**Sulfur vacancies compared by maximum shift of a host atom, defect formation energy and outward shift of the neighbours**

For 14 sulfur vacancies we give the maximum shift of a host atom, defect formation energy and outward shift of the neighbours. All values were computed with rev-vdW-DF2 using Quantum ESPRESSO.

| crystal | crystal structure | defect | max. shift of a host atom (Å) | defect formation energy (eV) | mean outward shift of neighbours (Å) |
|---|---|---|---|---|---|
| GeSb2S4 | R3m | S vacancy (site 1 of 4), cell of 27 atoms | 0.896 | 1.816 | 0.101 |
| WMoS4 | P-6m2 | S vacancy (next to 3 W), −1% biaxial strain in the (0001) plane, cell of 23 atoms | 0.055 | 3.120 | -0.046 |
| Hf2TeSeS2 | Pm | S vacancy (site 1 of 2), cell of 23 atoms | 0.374 | 4.077 | 0.366 |
| Mo2SeS3 | P-6m2 | S vacancy (site 2 of 3), cell of 35 atoms | 0.083 | 3.281 | 0.001 |
| Mo4Se3S5 | P3m1 | S vacancy (site 5 of 5), cell of 35 atoms | 0.087 | 3.285 | 0.008 |
| MoSnS4 | P-6m2 | S vacancy (next to 3 Mo), cell of 23 atoms | 0.128 | 3.699 | 0.028 |
| TaWS4 | P-6m2 | S vacancy (next to 3 Ta), cell of 23 atoms | 0.329 | 3.027 | 0.154 |
| Mo2TeSeS2 | P3m1 | S vacancy (site 4 of 4), cell of 35 atoms | 0.135 | 3.505 | 0.037 |
| Ta2PdS6 | C2/m | S vacancy (site 1 of 3), cell of 26 atoms | 0.275 | 2.053 | 0.140 |
| NbW2MoS8 | P3m1 | S vacancy (site 7 of 8), cell of 35 atoms | 0.078 | 3.291 | 0.014 |
| ZnIn2S4 | P6_3mc | S vacancy (next to 3 In and 1 Zn), cell of 41 atoms | 1.407 | 1.787 | -0.047 |
| TaWMo2S8 | P3m1 | S vacancy (site 2 of 8), cell of 35 atoms | 0.048 | 3.152 | 0.045 |
| WMoSe3S | P3m1 | S vacancy (next to 3 Mo), cell of 35 atoms | 0.123 | 3.416 | 0.027 |
| HfMoTeS3 | P3m1 | S vacancy (site 3 of 3), cell of 23 atoms | 0.113 | 3.578 | 0.021 |

At 4.077 eV, the defect formation energy of the S vacancy in Hf2TeSeS2 is the highest in the table. That of the S vacancy in ZnIn2S4, 1.787 eV, is the lowest. The defect formation energy and the maximum shift of a host atom appear unrelated for these crystals. For the 9 crystals that contain molybdenum, the mean defect formation energy is 3.370 eV. The remaining crystals give 2.552 eV.